This report covers 6 crystals that contain yttrium. Their Young's modulus, Poisson's ratio and density were obtained from PBEsol calculations carried out with VASP. Not all of these crystals need be possible to make. Calculations like these cannot settle that, and some of the structures exist only on paper.

| crystal | structure | Young's modulus (GPa) | Poisson's ratio | density (g/cm³) |
|---|---|---|---|---|
| Y3ScIn2N6 | Pmmm | 283.88 | 0.2269 | 6.503 |
| YSc2AlN4 | Cmmm | 330.61 | 0.2307 | 4.828 |
| YSc2GaN4 | R-3m | 261.48 | 0.2813 | 5.497 |
| YAsO4 | I4_1/a | 189.78 | 0.2977 | 5.444 |
| YScF6 | Fm-3m | 93.40 | 0.3207 | 2.820 |
| Y2GaInN4 | P2/m | 174.77 | 0.3352 | 6.874 |

Y2GaInN4 has the highest density in the table, at 6.874 g/cm³, and YScF6 has the lowest density, at 2.820 g/cm³. In this table the density and the Young's modulus show no clear relation to each other.